Band gap, birefringence and refractive index in crystals of two elements

This entry lists 17 crystals of two elements together with their band gap, birefringence and refractive index, which I obtained from LDA calculations in Quantum ESPRESSO. The crystal structures were relaxed beforehand with PBEsol, not with the method used here. I did not calculate the mean atomic mass. It comes from the chemical formula alone.

| crystal | mean atomic mass (u) | band gap (eV) | birefringence, extraordinary less ordinary index | long-wavelength refractive index |
|---|---|---|---|---|
| GaP (zinc blende) | 50.35 | 1.43 | 0.000 | 3.300 |
| AlP (zinc blende) | 28.98 | 1.45 | 0.000 | 2.899 |
| MgO (rock salt) | 20.15 | 4.70 | 0.000 | 1.796 |
| AlN (zinc blende) | 20.49 | 3.22 | 0.000 | 2.131 |
| LiH (rock salt) | 3.97 | 2.59 | 0.000 | 2.205 |
| CaS (rock salt) | 36.07 | 2.08 | 0.000 | 2.298 |
| BP (zinc blende) | 20.89 | 1.17 | 0.000 | 3.034 |
| KH (rock salt) | 20.05 | 3.06 | 0.000 | 1.710 |
| KCl (rock salt) | 37.27 | 4.81 | 0.000 | 1.556 |
| MgS (rock salt) | 28.18 | 2.59 | 0.000 | 2.366 |
| CdF2 (P6_222) | 50.14 | 3.54 | 0.009 | 1.339 |
| SiO2 (P3_121) | 20.03 | 5.60 | 0.009 | 1.580 |
| LiBr (wurtzite) | 43.42 | 4.63 | 0.013 | 1.693 |
| GeC5 (P3m1) | 22.11 | 0.92 | 0.024 | 2.683 |
| ZnS (wurtzite) | 48.72 | 2.02 | 0.025 | 2.475 |
| LaCl3 (P6_3/m) | 61.31 | 3.99 | 0.091 | 1.988 |
| ZrO2 (P4_2/mnm) | 41.07 | 3.54 | 0.141 | 2.268 |

- The highest refractive index here belongs to GaP, at 3.300. At the other end is CdF2, with 1.339.
- As a rule, a higher refractive index goes with a smaller band gap in this table.
- Compare MgO with CdF2: the first has the higher refractive index (1.796 against 1.339) and still the larger band gap (4.70 eV against 3.54 eV).